The following table holds the work function and density of states near the Fermi level of 6 films with (10-11) faces that contain magnesium. Each value was obtained from a PBE calculation in VASP 6.6.1.

| crystal | crystal structure | film | work function (eV) | DOS within 0.2 eV of the Fermi level (states/eV per atom) |
|---|---|---|---|---|
| Mg3Cd(10-11) | P6_3/mmc | 14.9 Å | 3.81 | 0.378 |
| LiMg5(10-11) | – | 11 Å, Li at the surface | 3.54 | 0.455 |
| Mg(10-11) | – | 11 Å, Mg at the surface | 3.62 | 0.436 |
| Mg2Ni7S6(10-11) | – | 12 Å, Mg at the surface | 4.38 | 0.596 |
| Mg5Cd(10-11) | – | 11 Å, Cd at the surface | 3.80 | 0.437 |
| Mg5Zn(10-11) | – | 11 Å, Zn at the surface | 3.76 | 0.484 |

Sorting the crystals by density of states near the Fermi level leaves their work functions without a recognizable pattern. Of all crystals in the table, Mg2Ni7S6(10-11) has the highest density of states near the Fermi level, at 0.596 states/eV per atom. The lowest density of states near the Fermi level belongs to Mg3Cd(10-11), at 0.378 states/eV per atom.